Calculated product of resistivity and mean free path and density of states near the Fermi level of crystals of two elements

Using VASP, the product of resistivity and mean free path and density of states near the Fermi level of 10 crystals of two elements were calculated with AM05. The results are set out in the table below. The mean atomic mass follows from the formula of each crystal and is not among the calculated results.

\begin{tabular}{lrrr}
\hline
crystal & resistivity × mean free path (×10⁻¹⁶ Ω m²) & DOS within 0.2 eV of the Fermi level (states/eV per atom) & mean atomic mass (u) \\
\hline
VB2 (P6/mmm) & 7.049 & 0.39 & 24 \\
TiN (P6\_3/mmc) & 8.511 & 0.48 & 31 \\
CoSi2 (fluorite) & 9.188 & 0.34 & 38 \\
AlNi (CsCl type) & 7.181 & 0.41 & 43 \\
ScAs (rock salt) & 36.490 & 0.14 & 60 \\
YS (rock salt) & 9.797 & 0.44 & 60 \\
AlRh (CsCl type) & 17.001 & 0.26 & 65 \\
CoGe (CsCl type) & 7.945 & 0.88 & 66 \\
HfB2 (P6/mmm) & 21.561 & 0.10 & 67 \\
CuAu (P4/mmm) & 8.635 & 0.27 & 130 \\
\hline
\end{tabular}

As a rule, though not always, the crystals whose density of states near the Fermi level is higher are those whose product of resistivity and mean free path is smaller. The tendency has exceptions. One is TiN, which has a higher density of states near the Fermi level than VB2 (0.48 states/eV per atom against 0.39 states/eV per atom) but a product of resistivity and mean free path of 8.511 ×10⁻¹⁶ Ω m², larger than the 7.049 ×10⁻¹⁶ Ω m² of VB2. Of all the crystals listed, ScAs has the largest product of resistivity and mean free path (36.490 ×10⁻¹⁶ Ω m²) and VB2 the smallest (7.049 ×10⁻¹⁶ Ω m²).